For 6 films with (101) faces, the mean nearest-neighbour distance, ionisation energy and minimum direct gap were computed at the r2SCAN+D3(BJ) level in the unnamed plane-wave code and are listed here.

| crystal | crystal structure | film | mean nearest-neighbour distance (Å) | ionisation energy (eV) | minimum direct gap (eV) |
|---|---|---|---|---|---|
| Zr5Se2O8(101) | – | 15 Å, Se at the surface | 2.183 | 6.263 | 1.6 |
| Zr5S2O8(101) | – | 15 Å, S at the surface | 2.164 | 7.415 | 2.6 |
| ZrO2(101) | P4_2/nmc | 14.7 Å | 2.070 | 7.067 | 4.3 |
| SnO2(101) | rutile | 10.8 Å | 2.022 | 7.518 | 1.3 |
| SiO2(101) | rutile | 9.0 Å | 1.677 | 7.269 | 4.9 |
| BeO(101) | P4_2/mnm | 9.3 Å | 1.558 | 7.503 | 6.2 |

BeO(101) came out with the largest minimum direct gap, 6.2 eV, while SnO2(101) had the smallest minimum direct gap, 1.3 eV. On the whole, the minimum direct gap tended to be smaller where the mean nearest-neighbour distance was larger. An exception to this was found in Zr5S2O8(101) compared with SnO2(101): 2.164 Å against 2.022 Å for the mean nearest-neighbour distance, which is larger for Zr5S2O8(101), but 2.6 eV against 1.3 eV for the minimum direct gap, which is larger for Zr5S2O8(101).